# Worked example: the longitudinal speed of sound, density and Poisson's ratio of crystals that contain oxygen

In this example we consider 16 crystals that contain oxygen. For each of them the longitudinal speed of sound, density and Poisson's ratio were calculated at the HSE06 level using VASP, and the results are collected in the following table. Calculations of this kind do not tell us whether all of these crystals can actually be made. Some of them exist only on paper.

| crystal | structure | longitudinal speed of sound (km/s) | density (g/cm³) | Poisson's ratio |
|---|---|---|---|---|
| Bi2O3 | P-3m1 | 4.1 | 10.18 | 0.4001 |
| GaWBiO6 | P312 | 5.4 | 8.10 | 0.3121 |
| YBiO3 | P-3m1 | 4.9 | 8.01 | 0.3828 |
| YBiO3 | P3m1 | 4.7 | 7.94 | 0.3442 |
| Hf2SiGeO8 | I-4m2 | 7.2 | 7.32 | 0.3014 |
| KTaO3 | Cmmm | 6.0 | 6.64 | 0.3009 |
| LaAlO3 | R-3c | 7.2 | 6.56 | 0.2839 |
| KTaO3 | R-3 | 4.7 | 5.79 | 0.3046 |
| Y2O3 | P-3m1 | 6.2 | 5.58 | 0.3523 |
| MgGa2O4 | spinel | 7.6 | 5.20 | 0.3020 |
| Zr2SiGeO8 | I-4m2 | 8.4 | 5.03 | 0.3060 |
| CuScO2 | R-3m | 6.8 | 4.53 | 0.3495 |
| MgZnO2 | P3m1 | 6.9 | 4.24 | 0.3376 |
| Mg2Al3GaO8 | R-3m | 9.1 | 4.02 | 0.2818 |
| MgAl2O4 | spinel | 9.8 | 3.58 | 0.2761 |
| Be4SO3 | P-43m | 10.9 | 2.83 | 0.2156 |

Of the crystals in the table, Bi2O3 has the highest Poisson's ratio, 0.4001, and Be4SO3 has the lowest, 0.2156. In most cases, a crystal whose longitudinal speed of sound is higher has a Poisson's ratio that is lower. The trend does not hold for CuScO2 and KTaO3 (R-3). Although the longitudinal speed of sound of CuScO2 is higher (6.8 km/s compared with 4.7 km/s), its Poisson's ratio of 0.3495 is higher than the 0.3046 of KTaO3 (R-3).